**Selected crystals of the CsCl type that contain lead: calculated density, lattice parameter a and Fermi velocity**

The 6 crystals of the CsCl type that contain lead below are listed with their density, lattice parameter a and Fermi velocity, computed by r2SCAN in GPAW. Mean atomic mass: computed from the formula, independent of the calculations.

```
crystal  mean atomic mass (u)  density (g/cm³)  a (Å)  mean Fermi velocity (×10⁵ m/s)
HfPb                   192.84             13.8   3.59                            3.36
IrPb                   199.71             17.4   3.36                            3.86
PbSe                   143.09              8.9   3.76                            4.44
NaPb                   115.09              7.0   3.79                           13.26
InPb                   161.01              9.3   3.86                           13.37
LiPb                   107.07              8.0   3.55                           15.08
```

Crystals with a higher mean atomic mass tend to have a lower Fermi velocity. The trend does not hold for IrPb relative to HfPb: mean atomic mass 199.71 u against 192.84 u, Fermi velocity 3.86 ×10⁵ m/s against 3.36 ×10⁵ m/s. The crystal with the higher mean atomic mass thus has the higher Fermi velocity. Extremes of Fermi velocity: maximum 15.08 ×10⁵ m/s (LiPb), minimum 3.36 ×10⁵ m/s (HfPb).